Bulk modulus, minimum optical phonon frequency, Debye temperature and Young's modulus across crystals of space group Pmn2_1

Here we have 13 crystals of space group Pmn2_1, and for each one the bulk modulus, minimum optical phonon frequency, Debye temperature and Young's modulus were calculated with MACE-MPA-0, using MACE.

<table>
<tr><th>crystal</th><th>bulk modulus (GPa)</th><th>min. optical phonon at Γ (cm⁻¹)</th><th>elastic Debye temperature (K)</th><th>Young's modulus (GPa)</th></tr>
<tr><td>Al2PCl</td><td>21.03</td><td>43</td><td>208.05</td><td>17.4</td></tr>
<tr><td>CuAg2Sn</td><td>74.23</td><td>58</td><td>177.83</td><td>49.1</td></tr>
<tr><td>NiCuAgSn</td><td>105.38</td><td>58</td><td>218.39</td><td>68.2</td></tr>
<tr><td>ZrSiSnC</td><td>88.32</td><td>50</td><td>326.05</td><td>101.7</td></tr>
<tr><td>NbAlO4</td><td>122.47</td><td>59</td><td>469.60</td><td>112.7</td></tr>
<tr><td>NiCuPdSn</td><td>137.99</td><td>80</td><td>282.07</td><td>113.9</td></tr>
<tr><td>Sc2ZrPbO6</td><td>145.86</td><td>68</td><td>453.66</td><td>166.7</td></tr>
<tr><td>PdPtSi2</td><td>165.45</td><td>48</td><td>346.01</td><td>171.9</td></tr>
<tr><td>RuTeSe</td><td>136.44</td><td>95</td><td>350.15</td><td>176.1</td></tr>
<tr><td>HfWO5</td><td>172.82</td><td>35</td><td>417.33</td><td>177.8</td></tr>
<tr><td>PdIrSi2</td><td>176.94</td><td>73</td><td>376.18</td><td>201.3</td></tr>
<tr><td>HfCo2MoSi2</td><td>220.44</td><td>101</td><td>457.74</td><td>258.6</td></tr>
<tr><td>OsAsP</td><td>203.99</td><td>120</td><td>470.12</td><td>326.0</td></tr>
</table>

If you run down the column, OsAsP has the highest Debye temperature at 470.12 K, and CuAg2Sn has the lowest at 177.83 K. The Young's modulus and the Debye temperature go the same way on the whole, in that the higher the one, the higher the other, as a rule rather than without fail. Compare RuTeSe with NbAlO4. The Young's modulus is higher for RuTeSe (176.1 GPa against 112.7 GPa), but the Debye temperature of RuTeSe is lower (350.15 K against 469.60 K).